For 7 point defects in crystals that contain titanium we calculated the substitution energy and change in volume per atom with PBEsol, using the unnamed code. The results are collected in the table below.

| crystal | crystal structure | defect | substitution energy (eV) | change in volume (%) |
|---|---|---|---|---|
| TiAl6W | P4/mmm | Mo-doped, cell of 32 atoms | −0.636 | −0.014 |
| HfTi3CN3 | R3m | Zr-doped, cell of 32 atoms | 0.016 | 0.185 |
| Zr2Ti3 | Cm | Nb-doped, cell of 30 atoms | 0.158 | 0.073 |
| TiTa4Mo5 | P4/mmm | Hf-doped, cell of 40 atoms | 0.207 | 0.695 |
| TiNbRu2 | P4/mmm | Au-doped, cell of 32 atoms | 1.032 | 1.055 |
| SrTiO3 | cubic perovskite | Y-doped, cell of 40 atoms | 3.465 | 4.611 |
| TiBi2O5 | Cmc2_1 | P-doped, cell of 32 atoms | 5.542 | 3.669 |

The table shows a positive tendency between substitution energy and change in volume per atom. A higher substitution energy mostly comes with a larger change in volume per atom. Nb-doped Zr2Ti3 and Zr-doped HfTi3CN3 go against this tendency. The substitution energy of Nb-doped Zr2Ti3 (0.158 eV) is higher than that of Zr-doped HfTi3CN3 (0.016 eV), yet its change in volume per atom (0.073 %) is smaller than the change in volume per atom of Zr-doped HfTi3CN3 (0.185 %). Of the crystals listed, P-doped TiBi2O5 has the highest substitution energy (5.542 eV) and Mo-doped TiAl6W has the lowest substitution energy (−0.636 eV).